### Mean nearest-neighbour distance, density and formation energy of crystals that contain tellurium

The table below lists the mean nearest-neighbour distance, density and formation energy of 12 crystals that contain tellurium, calculated with PBE in GPAW. Unlike the other columns, the mean atomic mass comes from the formula alone and not from the calculations.

| crystal | structure | mean atomic mass (u) | mean nearest-neighbour distance (Å) | density (g/cm³) | formation energy (eV/atom) |
|---|---|---|---|---|---|
| CuAg2TeS3Cl | Cm | 67.31 | 2.3914 | 4.67 | -0.200 |
| NiPdTeSe | P3m1 | 92.92 | 2.6148 | 8.23 | -0.241 |
| Mn2Cd4Te3Se3 | Pm | 98.27 | 2.6712 | 5.23 | -0.414 |
| Mg4CdTe4S | Imm2 | 75.21 | 2.6850 | 3.87 | -0.855 |
| Na2YTe2F | Cmmm | 68.18 | 2.7386 | 3.92 | -1.674 |
| MgMnTe2 | P-4m2 | 83.61 | 2.7412 | 4.27 | -0.491 |
| In4TeSe2S | Cm | 97.11 | 2.7853 | 5.45 | -0.393 |
| Ge2Sn2TeS3 | Pmmm | 75.81 | 2.8398 | 5.16 | -0.216 |
| GaTe | I4/mcm | 98.66 | 2.8505 | 5.76 | -0.245 |
| ScInGeTe4 | Cmme | 106.12 | 2.9529 | 5.77 | -0.456 |
| GeSnTe2 | Fd-3m | 111.63 | 3.0638 | 6.22 | -0.172 |
| Na2Te | antifluorite | 57.86 | 3.1717 | 2.93 | -0.936 |

The density ranges from 2.93 g/cm³ for Na2Te to 8.23 g/cm³ for NiPdTeSe. On the whole, the density follows the mean atomic mass. Where the mean atomic mass is higher, the density is usually higher too. Among the crystals that break the pattern are GaTe and NiPdTeSe, where a higher mean atomic mass for GaTe (98.66 u against 92.92 u) goes with a lower density (5.76 g/cm³ against 8.23 g/cm³). Although the atoms of GaTe are heavier, it is the less dense of the two because they take up more room, with a volume per atom of 28.5 Å³ against 18.7 Å³ for NiPdTeSe. Whether every one of these crystals can be synthesised is not something these calculations reveal, and some are known only as hypothetical structures.